## Crystals of space group Pm: calculated density and volume per atom

Calculations with PBEsol in GPAW supply the density and volume per atom of the 11 crystals of space group Pm gathered in the following table.

| crystal | density (g/cm³) | volume per atom (Å³) |
|---|---|---|
| KNaH2O2 | 2.024 | 13.14 |
| HfTi3O8 | 3.561 | 17.49 |
| HfTi2NbSi8 | 5.589 | 14.65 |
| CdCu4HgSi2O8 | 6.580 | 11.85 |
| ZrNb2PdSi4 | 6.648 | 15.48 |
| ZrCoSiGe | 6.870 | 15.16 |
| Cu5AgSn2 | 9.400 | 14.64 |
| Ta2W2Si5Ge3 | 10.401 | 14.47 |
| Ag2PdSn | 10.646 | 17.19 |
| Al2Ni2Cu3Pt3 | 12.071 | 13.03 |
| Pt8Si5Ge3 | 12.916 | 15.42 |

Across these crystals, the volume per atom does not follow the density in any evident way. The relation used here is simple: density is the mean atomic mass divided by the volume per atom, converted from u per Å³ to g/cm³ by a factor of 1.6605. For CdCu4HgSi2O8 and ZrNb2PdSi4, the density is close (6.580 g/cm³ and 6.648 g/cm³), whereas the volume per atom is not (11.85 Å³ and 15.48 Å³).

It should be kept in mind that calculations like these say nothing about whether each crystal can be made, and some are known only on paper.